### Films with (100) faces and their electron affinity, minimum direct gap and ionisation energy

The table below lists the electron affinity, minimum direct gap and ionisation energy of 10 films with (100) faces. All values were calculated with PW91 in Quantum ESPRESSO. Each crystal structure had first been relaxed using PBEsol.

<table>
<tr><th>crystal</th><th>crystal structure</th><th>film</th><th>electron affinity (eV)</th><th>minimum direct gap (eV)</th><th>ionisation energy (eV)</th></tr>
<tr><td>Cs2NF(100)</td><td>–</td><td>7 Å, Cs at the surface</td><td>3.42</td><td>0.735</td><td>4.1</td></tr>
<tr><td>RbAuS(100)</td><td>Cmcm</td><td>9.9 Å</td><td>2.25</td><td>1.892</td><td>4.1</td></tr>
<tr><td>Pb2SeS(100)</td><td>P4/nmm</td><td>8.6 Å</td><td>3.50</td><td>1.143</td><td>4.5</td></tr>
<tr><td>Bi2SeO2(100)</td><td>I4/mmm</td><td>3.9 Å</td><td>3.41</td><td>1.575</td><td>5.0</td></tr>
<tr><td>Al5As3P2(100)</td><td>Imm2</td><td>7.9 Å</td><td>4.29</td><td>1.288</td><td>5.6</td></tr>
<tr><td>RbC2N3(100)</td><td>Pbcm</td><td>8.6 Å</td><td>1.75</td><td>4.541</td><td>6.3</td></tr>
<tr><td>ZrTiO4(100)</td><td>–</td><td>10 Å, O at the surface</td><td>4.01</td><td>2.685</td><td>6.4</td></tr>
<tr><td>Si2CN4(100)</td><td>Aea2</td><td>13.8 Å</td><td>2.88</td><td>3.777</td><td>6.6</td></tr>
<tr><td>Zr5Ti5Se2O18(100)</td><td>–</td><td>10 Å, Se at the surface</td><td>4.80</td><td>2.133</td><td>6.9</td></tr>
<tr><td>GeO2(100)</td><td>P4_32_12</td><td>10.0 Å</td><td>5.24</td><td>3.120</td><td>8.4</td></tr>
</table>

In general, the minimum direct gap rises with the ionisation energy, though not in every case. Zr5Ti5Se2O18(100) and RbC2N3(100) run against this tendency. Zr5Ti5Se2O18(100) has the higher ionisation energy (6.9 eV against 6.3 eV), yet its minimum direct gap is smaller (2.133 eV against 4.541 eV).